**Calculated minimum direct gaps of crystals that contain silicon**

Below are 8 crystals that contain silicon with their minimum direct gaps, as calculated using VASP with revTPSS. Relaxation of the crystal structures had been carried out with PBE beforehand. The mean atomic mass is not a calculated result. It follows directly from the formula.

```
crystal	mean atomic mass (u)	minimum direct gap (eV)
Hf3Si3N8 (Pm)	52	2.3
SiGe5N8 (I-4)	36	2.0
Si2GeN4 (R3m)	26	2.6
Sc2Si2O7 (C2/m)	23	4.7
SiGe3 (R3m)	61	0.3
Ti3Si3N8 (Pm)	24	2.1
Zr3Si3N8 (Pm)	34	2.0
Si3Ge3N8 (Pm)	30	3.2
```

At the top of the minimum direct gap range sits Sc2Si2O7 with 4.7 eV. At the bottom is SiGe3 with 0.3 eV. As a general tendency, a larger minimum direct gap goes with a lower mean atomic mass in this table. Against the tendency, Hf3Si3N8 shows a larger minimum direct gap than Zr3Si3N8 (2.3 eV vs. 2.0 eV), while its mean atomic mass is higher (52 u vs. 34 u).